Below are Fermi velocity and density of states at the Fermi level of 8 crystals of space group Imm2, all computed with PBEsol in VASP 6.6.1.

<table>
<tr><th>crystal</th><th>mean Fermi velocity (×10⁵ m/s)</th><th>DOS at the Fermi level (states/eV per atom)</th></tr>
<tr><td>VZnNi</td><td>2.3</td><td>0.84</td></tr>
<tr><td>VNiAg</td><td>3.1</td><td>0.74</td></tr>
<tr><td>VNiAu</td><td>3.2</td><td>0.74</td></tr>
<tr><td>Nb2CS</td><td>3.3</td><td>0.21</td></tr>
<tr><td>VCoCu</td><td>3.3</td><td>0.73</td></tr>
<tr><td>VNiCu</td><td>3.5</td><td>0.69</td></tr>
<tr><td>Nb2SeC</td><td>3.7</td><td>0.22</td></tr>
<tr><td>Nb2TeC</td><td>4.3</td><td>0.34</td></tr>
</table>

The Fermi velocity is highest for Nb2TeC, at 4.3 ×10⁵ m/s, and lowest for VZnNi, at 2.3 ×10⁵ m/s. A higher density of states at the Fermi level tends to go with a lower Fermi velocity. Compare Nb2TeC with Nb2CS. With 0.34 states/eV per atom, Nb2TeC has the higher density of states at the Fermi level (against 0.21 states/eV per atom), yet its Fermi velocity of 4.3 ×10⁵ m/s is higher than the 3.3 ×10⁵ m/s of Nb2CS. One element changes down a group, yet the Fermi velocity rises at some steps and falls at others (VNiCu 3.5 ×10⁵ m/s, VNiAg 3.1 ×10⁵ m/s, VNiAu 3.2 ×10⁵ m/s). The 3 crystals that contain niobium have a mean Fermi velocity of 3.8 ×10⁵ m/s. The others average 3.1 ×10⁵ m/s.